The numbers below are calculated, not measured: lattice parameter a, lattice parameter b and band gap for 8 crystals of space group Pmm2 that contain sulfur, obtained with revPBE in SIESTA.

```
crystal   a (Å)  b (Å)  band gap (eV)
KInTeS    4.236   4.65          0.000
MgCdSeS   4.267   4.29          1.661
Sn2SeS    4.258   6.06          0.000
KScTeS    4.225   4.65          1.182
CaCdSeS   4.460   4.56          1.829
Pb2SeS    4.385   6.21          0.721
CdSnSeS   4.409   4.69          0.575
Ta3NbS10  4.764   4.87          0.000
```

The lattice parameter a ranges from 4.225 Å for KScTeS up to 4.764 Å for Ta3NbS10. Sorting by lattice parameter b doesn't put the lattice parameter a values in any recognisable order for this table.